Crystals of three elements: maximum zone-centre phonon frequency without LO shift, minimum optical phonon frequency and mean nearest-neighbour distance

What follows are the calculated maximum zone-centre phonon frequency without LO shift, minimum optical phonon frequency and mean nearest-neighbour distance of 8 crystals of three elements. The method was PBEsol, and the program was the unnamed code.

| crystal | structure | max. phonon at Γ, no LO shift (cm⁻¹) | min. optical phonon at Γ (cm⁻¹) | mean nearest-neighbour distance (Å) |
|---|---|---|---|---|
| In2CuRh | P4/mmm | 177.6 | 103 | 2.77 |
| Hg2TeSe | I-42d | 165.9 | 18 | 2.70 |
| Ta6As5P | P-62m | 360.2 | 111 | 2.57 |
| In2CdO4 | spinel | 581.3 | 82 | 2.19 |
| WMoN2 | R3 | 636.5 | 129 | 2.16 |
| AlInO3 | P6_3/mmc | 758.1 | 92 | 1.94 |
| Ge3PbO8 | Cmmm | 774.7 | 91 | 1.92 |
| B2PN | P3m1 | 964.4 | 266 | 1.69 |

As a rule, the mean nearest-neighbour distance is smaller where the maximum zone-centre phonon frequency without LO shift is higher. In2CuRh and Hg2TeSe go against this tendency. In2CuRh has the higher maximum zone-centre phonon frequency without LO shift, 177.6 cm⁻¹ against 165.9 cm⁻¹. Yet its mean nearest-neighbour distance is larger, 2.77 Å against 2.70 Å. In2CuRh has the largest mean nearest-neighbour distance in the table. The smallest belongs to B2PN.